# Calculated values of minimum direct gap and surface energy across films that contain gallium

This table summarises the minimum direct gap and surface energy of 13 films that contain gallium. Each value comes from a PBEsol calculation run in SIESTA 5.4.2.

```
crystal             crystal structure    film  minimum direct gap (eV)  surface energy (J/m²)
Al3GaO6(11-20)                    R-3   9.7 Å                      3.1                  1.919
Al2Ga2SiO8(001)                  C2/m  22.4 Å                      1.7                  1.769
GaInO3(11-20)                     R3c  10.5 Å                      1.4                  1.356
ScGaO3(10-10)                P6_3/mmc  11.4 Å                      1.9                  0.982
Al2Ga3P5(11-20)                   R3m   7.7 Å                      1.5                  0.956
Y2AlGaN4(010)                      Cm   8.7 Å                      1.6                  0.919
Ga3AsP2(010)                     Imm2  11.7 Å                      1.6                  0.892
Al3Ga2SbAs4(11-20)                R3m   8.2 Å                      1.3                  0.703
GaAs(110)                 zinc blende   4.0 Å                      1.8                  0.584
Ga3SbAs2(11-20)                  P3m1   4.1 Å                      1.7                  0.505
Ga3InSbAs3(010)                    Cm   4.2 Å                      1.8                  0.487
Ga2Se3(010)                        Cc  17.5 Å                      1.3                  0.430
GaAgSe2(110)                    I-42d   4.3 Å                      2.4                  0.349
```

Sorting by minimum direct gap does not bring the surface energy into any recognisable order. The surface energy ranges from 0.349 J/m² for GaAgSe2(110) to 1.919 J/m² for Al3GaO6(11-20).